Calculated band gap and mean nearest-neighbour distance of crystals that contain germanium

The values in the table below are the band gap and mean nearest-neighbour distance of 8 crystals that contain germanium, calculated with rVV10 using the unnamed plane-wave code. The mean atomic mass in the table is not a result of the calculations but follows directly from the formula.

```
crystal	structure	band gap (eV)	mean nearest-neighbour distance (Å)	mean atomic mass (u)
ScGaGe2Te5	P3m1	0.00	2.864	99.77
GeF4	C2/c	5.04	1.725	29.72
Sc2GeS4	R3m	0.25	2.523	41.54
ZnGe3O4	Pmm2	0.97	2.002	43.41
GeCl2	CdI2 type	2.30	2.721	47.84
GeSnTe2	P4mm	0.00	3.017	111.63
SiGe2C	P-6m2	0.00	2.156	46.34
Si3Ge2Sn2C3	P3m1	0.00	2.135	50.30
```

The mean atomic mass tends to move opposite to the band gap, in the sense that crystals whose band gap is larger mostly have a lower mean atomic mass. GeCl2 and Sc2GeS4 go against the trend. With a band gap of 2.30 eV, GeCl2 lies above Sc2GeS4 at 0.25 eV, while its mean atomic mass is higher, at 47.84 u against 41.54 u.